We calculated the band gap, Debye temperature and elastic constant C44 of 13 crystals of three elements with AM05, using VASP 6.6.1. The table collects the results. Mean atomic mass is given for reference. It is determined by the formula, not computed.

| crystal | structure | mean atomic mass (u) | band gap (eV) | elastic Debye temperature (K) | C44 (GPa) |
|---|---|---|---|---|---|
| Be4Te3O | P-43m | 54.4 | 0.00 | 383.1 | 61.41 |
| AlAgTe2 | P3m1 | 97.5 | 0.00 | 189.6 | 12.28 |
| CdHg3Te4 | P-43m | 153.1 | 0.00 | 144.3 | 20.82 |
| La3SnO | Pm-3m | 110.3 | 0.00 | 262.2 | 35.99 |
| La3ZrO | Pm-3m | 104.8 | 0.00 | 245.8 | 36.96 |
| HfPdGe | half-Heusler | 119.2 | 0.61 | 301.0 | 81.24 |
| BaSnO3 | cubic perovskite | 60.8 | 0.67 | 503.4 | 96.00 |
| TiPdGe | half-Heusler | 75.6 | 0.71 | 354.5 | 77.51 |
| Cd2SeS | P-4m2 | 84.0 | 0.78 | 204.9 | 24.87 |
| Zn3CdTe4 | P-43m | 102.4 | 1.04 | 204.0 | 27.72 |
| B3PN2 | I-4m2 | 15.2 | 1.09 | 1452.0 | 295.33 |
| SrMgS2 | P4/mmm | 44.0 | 1.62 | 401.6 | 30.80 |
| BaZrO3 | cubic perovskite | 55.3 | 3.12 | 533.7 | 86.98 |

- The elastic constant C44 ranges from 12.28 GPa for AlAgTe2 up to 295.33 GPa for B3PN2.
- Crystals with a higher elastic constant C44 mostly have a higher Debye temperature too.
- Compare HfPdGe and SrMgS2. The elastic constant C44 of HfPdGe is higher, 81.24 GPa against 30.80 GPa, but its Debye temperature is lower: 301.0 K against 401.6 K.